**Results for crystals of space group R3m: elastic constant C12 and mean nearest-neighbour distance**

The elastic constant C12 and mean nearest-neighbour distance of 6 crystals of space group R3m were computed at the PBE+D3(BJ) level with VASP 6.6.1. The table below gives the results.

```
crystal    C12 (GPa)  mean nearest-neighbour distance (Å)
Ga2SeS          26.1                               2.4088
Sc2Te2Se        21.4                               2.7729
BiAsTe2S        22.1                               2.8712
Al2SeS          27.0                               2.3817
SbAsTeSe2       28.2                               2.7794
Al2TeSe         20.9                               2.5489
```

Across the entries, the elastic constant C12 and the mean nearest-neighbour distance varied without a clear pattern between them. Across the table, the mean nearest-neighbour distance ranged from 2.3817 Å for Al2SeS to 2.8712 Å for BiAsTe2S.